Ionisation energy and electron affinity across sheets that contain tellurium

We ran rSCAN calculations in VASP on 7 sheets that contain tellurium, and the table shows the resulting ionisation energy and electron affinity. The crystal structures used here had been relaxed beforehand with PBE+D3(BJ).

```
crystal	form	ionisation energy (eV)	electron affinity (eV)
Bi4Te2Se3S	2 layers	5.5	4.855
BiSbTe2Se	2 layers	5.0	4.464
Bi2Te2Se	single layer	5.6	4.441
CuTeBr	single layer	5.2	4.383
Bi2Te3	parallel, Te over Bi	5.2	4.294
Sb2Te3	2 layers	4.7	4.223
MnBi2Te4	2 layers	4.8	3.994
```

Of all the crystals in the table, Bi2Te2Se has the highest ionisation energy at 5.6 eV, while Sb2Te3 has the lowest at 4.7 eV. The ionisation energy and the electron affinity broadly move together here, with a higher ionisation energy typically paired with a larger electron affinity.

One exception to this is CuTeBr, which has a higher ionisation energy than BiSbTe2Se (5.2 eV against 5.0 eV), yet its electron affinity of 4.383 eV is smaller than the 4.464 eV of BiSbTe2Se. For the 3 crystals that contain selenium, the ionisation energy averages 5.4 eV, whereas the other crystals come to 5.0 eV on average.